# Calculated defect formation energy and maximum shift of a host atom of hydrogen interstitials in crystals that contain nitrogen

Below are 9 hydrogen interstitials in crystals that contain nitrogen, each with its defect formation energy and maximum shift of a host atom as calculated with PBEsol in VASP 6.6.1.

| crystal | crystal structure | defect | defect formation energy (eV) | max. shift of a host atom (Å) |
|---|---|---|---|---|
| Sc5InN6 | Cmmm | H interstitial, cell of 25 atoms | 1.0 | 0.14 |
| YScInN3 | Imm2 | H interstitial, cell of 31 atoms | 1.2 | 0.29 |
| Ta4NbN5 | P-6m2 | H interstitial, cell of 41 atoms | 1.0 | 0.05 |
| BN | wurtzite | H interstitial, cell of 37 atoms | 5.3 | 0.40 |
| ZnGeN2 | P3m1 | H interstitial, cell of 37 atoms | 0.5 | 0.24 |
| Si3Ge3N8 | P-6 | H interstitial, cell of 29 atoms | 2.4 | 0.16 |
| TiNb2MoN4 | P2/m | H interstitial, cell of 33 atoms | 1.3 | 0.09 |
| MgGaN | P4/nmm | H interstitial, cell of 25 atoms | 0.3 | 0.30 |
| SiGe3Sn2N8 | Pm | H interstitial, cell of 29 atoms | 0.9 | 0.70 |

Of all entries, the H interstitial in SiGe3Sn2N8 reaches the largest maximum shift of a host atom (0.70 Å), while the H interstitial in Ta4NbN5 shows the smallest (0.05 Å). In this table, the defect formation energy and the maximum shift of a host atom show no clear relation.